# Crystals of space group Fmm2: lattice parameter b and formation energy

Calculations with r2SCAN+D3(BJ) in the unnamed code were carried out for 6 crystals of space group Fmm2. The table lists the resulting lattice parameter b and formation energy.

| crystal | b (Å) | formation energy (eV/atom) |
|---|---|---|
| Ti4BrN4Cl3 | 7.83 | -1.818 |
| Zr2TiSnN4Cl4 | 8.09 | -1.566 |
| Zn2AlAgSe2S2 | 8.01 | -0.865 |
| Sn4TeS7 | 7.70 | -0.438 |
| Sn2Te3S | 8.26 | -0.202 |
| Cu2WP2Cl2 | 7.95 | -0.165 |

The formation energy did not follow the lattice parameter b in any evident way. The lattice parameter b ranged from 7.70 Å for Sn4TeS7 to 8.26 Å for Sn2Te3S.